Crystals that contain bismuth: formation energy and volume per atom

Using MACE 0.3.16 with MACE-MPA-0, we calculated the formation energy and volume per atom for 10 crystals that contain bismuth. The table shows what came out.

```json
[
  {"crystal": "AlGaBi2", "structure": "R3m", "formation energy (eV/atom)": 0.0366, "volume per atom (Å³)": 32.81},
  {"crystal": "Ni2SnBi", "structure": "P-3m1", "formation energy (eV/atom)": -0.1231, "volume per atom (Å³)": 18.74},
  {"crystal": "Al2BiAs", "structure": "R3m", "formation energy (eV/atom)": -0.1329, "volume per atom (Å³)": 27.84},
  {"crystal": "InGeBiSe4", "structure": "I-4m2", "formation energy (eV/atom)": -0.2703, "volume per atom (Å³)": 26.73},
  {"crystal": "CsNa2Bi", "structure": "Heusler", "formation energy (eV/atom)": -0.3404, "volume per atom (Å³)": 35.42},
  {"crystal": "NaBiS2", "structure": "P4/mmm", "formation energy (eV/atom)": -0.6659, "volume per atom (Å³)": 23.43},
  {"crystal": "SnPbBi2O6", "structure": "Pmm2", "formation energy (eV/atom)": -1.3178, "volume per atom (Å³)": 17.65},
  {"crystal": "Y3BiSe2O4", "structure": "Amm2", "formation energy (eV/atom)": -2.6187, "volume per atom (Å³)": 18.25},
  {"crystal": "Sc2BiClO4", "structure": "P4/mmm", "formation energy (eV/atom)": -2.6255, "volume per atom (Å³)": 18.03},
  {"crystal": "LaScAlBiO6", "structure": "P4_2/m", "formation energy (eV/atom)": -2.9216, "volume per atom (Å³)": 12.23}
]
```

Of the crystals in the table, AlGaBi2 has the highest formation energy, at 0.0366 eV/atom, and LaScAlBiO6 has the lowest formation energy, at -2.9216 eV/atom. Crystals with a larger volume per atom mostly have a higher formation energy as well. CsNa2Bi and Ni2SnBi go against this. Although CsNa2Bi has the larger volume per atom of the two, 35.42 Å³ against 18.74 Å³, its formation energy is lower, -0.3404 eV/atom against -0.1231 eV/atom. If we split the table, the 4 crystals that contain oxygen come to a mean formation energy of -2.3709 eV/atom, compared with -0.2493 eV/atom for the others.